# Results for crystals of two elements: mean nearest-neighbour distance, density of states near the Fermi level and Fermi velocity

The table lists the mean nearest-neighbour distance, density of states near the Fermi level and Fermi velocity of 10 crystals of two elements, calculated with optB88-vdW in SIESTA 5.4.2. The mean atomic mass is not a calculated result. It follows from the chemical formula.

| crystal | mean atomic mass (u) | mean nearest-neighbour distance (Å) | DOS within 0.2 eV of the Fermi level (states/eV per atom) | mean Fermi velocity (×10⁵ m/s) |
|---|---|---|---|---|
| V2Co (antifluorite) | 54 | 2.3988 | 1.74 | 2.257 |
| MnSi (CsCl type) | 42 | 2.4384 | 1.02 | 3.809 |
| IrRu (R-3m) | 147 | 2.7201 | 0.97 | 6.847 |
| HfIr3 (Cu3Au type) | 189 | 2.8069 | 0.74 | 4.869 |
| BeNi (CsCl type) | 34 | 2.2459 | 0.48 | 4.522 |
| PdSe2 (CdI2 type) | 88 | 2.5733 | 0.44 | 5.247 |
| InAg (R-3m) | 111 | 3.0170 | 0.37 | 11.671 |
| TaC (R3m) | 96 | 2.0961 | 0.36 | 3.126 |
| Al3Ag (P-6m2) | 47 | 2.8393 | 0.33 | 10.587 |
| MgAg3 (Cu3Au type) | 87 | 2.9349 | 0.28 | 13.285 |

Of all entries, InAg has the largest mean nearest-neighbour distance (3.0170 Å). The smallest belongs to TaC (2.0961 Å). Most crystals with a larger mean nearest-neighbour distance also show a higher Fermi velocity. V2Co departs from the tendency relative to BeNi: a larger mean nearest-neighbour distance (2.3988 Å against 2.2459 Å) with a lower Fermi velocity (2.257 ×10⁵ m/s against 4.522 ×10⁵ m/s).